## Crystals of space group C2/m: maximum atomic spin moments

Table 1 lists the maximum atomic spin moments of 16 crystals of space group C2/m, calculated at the TPSS level with VASP. Structural relaxation had been carried out beforehand with PBEsol. The mean atomic mass is not a calculated quantity but follows directly from the chemical formula.

```
crystal    max. spin moment of an atom (μB)  mean atomic mass (u)
Ca2HfRuO6                              1.41                  45.6
HfRuPb2O6                              1.37                  79.0
CrPdO2                                 2.61                  47.6
Mn2Cu3                                 3.15                  60.1
CoRuBi2O6                              0.96                  67.4
HfRuSn2O6                              1.28                  61.3
FeRuBi2O6                              3.14                  67.1
Mn5O8                                  3.96                  31.0
NaFeO2                                 3.82                  27.7
HfV3O8                                 1.05                  38.3
HfTi2RuO8                              0.34                  41.9
Sr2HfRuO6                              1.40                  55.1
V3IrO8                                 0.78                  39.4
Mn5S8                                  2.25                  40.9
Mn5Se8                                 2.93                  69.7
Mn2PdIr                                3.22                 102.1
```

Mn5O8 shows the largest maximum atomic spin moment in the set, 3.96 μB, and HfTi2RuO8 the smallest, 0.34 μB. In the present data, mean atomic mass and maximum atomic spin moment vary largely independently of each other. Separating the 6 crystals that contain hafnium from the rest gives mean maximum atomic spin moments of 1.14 μB and 2.68 μB, respectively. CoRuBi2O6 and FeRuBi2O6 have nearly the same mean atomic mass (67.4 u and 67.1 u) but clearly different maximum atomic spin moments (0.96 μB and 3.14 μB). No consistent direction is found for the maximum atomic spin moment when one element is replaced by heavier ones of its group: Mn5O8 3.96 μB, Mn5S8 2.25 μB, Mn5Se8 2.93 μB.